Computed mean nearest-neighbour distance, density and density of states near the Fermi level of crystals of two elements

In GPAW, we ran PBEsol+D3(BJ) calculations on 10 crystals of two elements. The table holds the resulting mean nearest-neighbour distance, density and density of states near the Fermi level.

| crystal | structure | mean nearest-neighbour distance (Å) | density (g/cm³) | DOS within 0.2 eV of the Fermi level (states/eV per atom) |
|---|---|---|---|---|
| GaAu2 | I4/mmm | 2.734 | 15.823 | 0.272 |
| Al2Au | antifluorite | 2.578 | 7.894 | 0.299 |
| SnSb | rock salt | 2.999 | 7.401 | 0.411 |
| ZnSe | rock salt | 2.601 | 6.809 | 0.275 |
| SrZn5 | P6/mmm | 2.659 | 6.774 | 0.356 |
| GeC | WC type | 2.209 | 6.571 | 0.369 |
| LaB6 | Pm-3m | 1.833 | 4.897 | 0.123 |
| Al2Cu | I4/mcm | 2.481 | 4.648 | 0.335 |
| SrN2 | I4/mmm | 1.655 | 4.451 | 0.476 |
| BP | rock salt | 2.127 | 3.607 | 0.374 |

Crystals with a higher density tend to have a larger mean nearest-neighbour distance as well. One exception is Al2Au, whose density of 7.894 g/cm³ is higher than the 6.774 g/cm³ of SrZn5, whilst its mean nearest-neighbour distance, 2.578 Å, is smaller than 2.659 Å. The highest density in the table belongs to GaAu2 and the lowest density to BP.